Let's start with the table. It has 6 crystals that contain cadmium, and the effective hole mass and maximum zone-centre phonon frequency without LO shift for each come from calculations with r2SCAN in VASP 6.6.1.

| crystal | structure | hole mass (mₑ) | max. phonon at Γ, no LO shift (cm⁻¹) |
|---|---|---|---|
| Mg2CdN2 | P-3m1 | 1.31 | 513 |
| Cd5Se2S3 | R3m | 0.36 | 292 |
| Cd3SeS2 | P3m1 | 0.37 | 292 |
| Cd4TeSeS2 | P3m1 | 0.32 | 287 |
| MnCdSe2 | R3m | 0.25 | 215 |
| CdSe | zinc blende | 0.23 | 163 |

Now compare effective hole mass with maximum zone-centre phonon frequency without LO shift: crystals with a larger effective hole mass mostly have a higher maximum zone-centre phonon frequency without LO shift too.